Shear modulus and minimum optical phonon frequency of crystals of space group Imm2 that contain phosphorus: calculated values

Using UPET 0.3.1 with PET-OMAD-S, I calculated the shear modulus and minimum optical phonon frequency of 7 crystals of space group Imm2 that contain phosphorus, and these are the values. Only the mean atomic mass is not a calculated quantity here, since it follows from the formula.

```
crystal   mean atomic mass (u)  shear modulus (GPa)  min. optical phonon at Γ (cm⁻¹)
In3As2P                   87.5                   27                               52
Al3As2P                   43.6                   37                               87
Ga3As2P                   65.0                   39                               71
Al2GaP2N                  33.3                   54                              131
Ga4InP5                   54.9                   40                               60
Ga3AsP2                   57.7                   42                               80
In3SbAsP                  95.4                   23                               42
```

The shear modulus ranges from 23 GPa for In3SbAsP to 54 GPa for Al2GaP2N. Broadly, the mean atomic mass falls as the shear modulus rises across the table, though not in every case. Compared with Al3As2P, Ga3AsP2 has a higher shear modulus (42 GPa against 37 GPa) and still a mean atomic mass that is higher (57.7 u against 43.6 u). Taking the 4 crystals that contain gallium separately, I get a mean shear modulus of 44 GPa. The other crystals average 29 GPa.